### Crystals that contain sulfur: maximum atomic spin moments

LDA+U calculations in VASP give the maximum atomic spin moments of the 7 crystals that contain sulfur listed here. The crystal structures come from an earlier relaxation with PBE. The mean atomic mass follows directly from each formula.

| crystal | mean atomic mass (u) | max. spin moment of an atom (μB) |
|---|---|---|
| MnSO4 (Cmcm) | 25.17 | 4.7 |
| MnFeS2O8 (Amm2) | 25.24 | 4.7 |
| MnFeS2O8 (C2/m) | 25.24 | 4.6 |
| MnZnSO (P3m1) | 42.09 | 4.6 |
| FeSO4 (Cmcm) | 25.32 | 3.8 |
| CrCuS2 (R3m) | 44.92 | 3.1 |
| BaSrCrBiS6 (F-43m) | 67.83 | 3.0 |

The mean atomic mass mostly falls as the maximum atomic spin moment rises: a larger maximum atomic spin moment tends to mean a lower mean atomic mass. Compare MnZnSO with FeSO4: maximum atomic spin moment 4.6 μB against 3.8 μB, mean atomic mass 42.09 u against 25.32 u. The maximum atomic spin moment of MnZnSO is larger, and still its mean atomic mass is higher. Averaged over the 4 crystals that contain manganese, the maximum atomic spin moment is 4.7 μB, against 3.3 μB for the others.